Mean nearest-neighbour distance and density calculated for crystals of space group Cmce

This table records the calculated mean nearest-neighbour distance and density for 12 crystals of space group Cmce. All calculations were done with PBEsol in VASP.

```
crystal,mean nearest-neighbour distance (Å),density (g/cm³)
Bi,3.293,11.245
LaBi2,3.193,9.694
Ag2AuPb2,2.856,12.368
PdGe2,2.578,8.150
PtGe2,2.576,10.899
RuGe2,2.519,8.537
NiGe2,2.486,7.684
InAg3O2,2.090,7.036
WBi2O6,2.052,9.603
BaSiN2,2.002,5.302
Mg2RuO4,1.934,4.657
Cu3AgO2,1.874,6.610
```

The mean nearest-neighbour distance ranged from 1.874 Å for Cu3AgO2 to 3.293 Å for Bi, so these two crystals had the smallest and the largest mean nearest-neighbour distance in the set. Across the table, the density was generally higher for crystals whose mean nearest-neighbour distance was larger. Against this tendency, PdGe2 had a larger mean nearest-neighbour distance than WBi2O6 (2.578 Å against 2.052 Å) but a density that was lower (8.150 g/cm³ against 9.603 g/cm³). For NiGe2 2.486 Å, PdGe2 2.578 Å, PtGe2 2.576 Å, which differed only in one element taken from further down the same group, the mean nearest-neighbour distance did not rise or fall consistently.